## Computed band gap and effective electron mass for crystals that contain magnesium

We calculated the band gap and effective electron mass of 13 crystals that contain magnesium with PBE+D3(BJ), using GPAW, and list them in the following table. The geometries come from a prior relaxation with PBEsol. The mean atomic mass is taken from the formulas. It is not an output of the calculations.

| crystal | mean atomic mass (u) | band gap (eV) | electron mass (mₑ) |
|---|---|---|---|
| MgZnAsF (P3m1) | 46 | 0.53 | 0.228 |
| Mg2HgTe3 (P3m1) | 105 | 0.71 | 0.079 |
| Mg6P3BrCl2 (R32) | 32 | 1.09 | 0.279 |
| MgPbS2 (Pmmn) | 74 | 1.11 | 0.277 |
| MgZnCd2Te4 (Cm) | 103 | 1.13 | 0.101 |
| Mg2PCl (P-6m2) | 29 | 1.24 | 0.297 |
| Mg6Cd2Se3S5 (P3m1) | 48 | 1.43 | 0.214 |
| MgZn3Se4 (I-42m) | 67 | 1.65 | 0.126 |
| MgZn2CdS4 (P3m1) | 49 | 1.71 | 0.185 |
| Mg3CdTe4 (Cm) | 87 | 1.84 | 0.146 |
| Mg2SnH2O5 (Imm2) | 25 | 2.44 | 0.465 |
| Mg6TeSeS4 (P3) | 40 | 2.64 | 0.235 |
| MgSiO3 (R-3c) | 20 | 3.83 | 0.373 |

Values of effective electron mass range from 0.079 mₑ for Mg2HgTe3 to 0.465 mₑ for Mg2SnH2O5. A higher mean atomic mass mostly goes with a smaller effective electron mass, though not in every case. MgPbS2 runs against this trend: its mean atomic mass is higher than that of Mg6Cd2Se3S5 (74 u against 48 u), yet its effective electron mass is larger (0.277 mₑ against 0.214 mₑ). The 4 crystals that contain tellurium have a mean effective electron mass of 0.140 mₑ, the others one of 0.272 mₑ.

PBE+D3(BJ) tends to give band gaps below the measured values.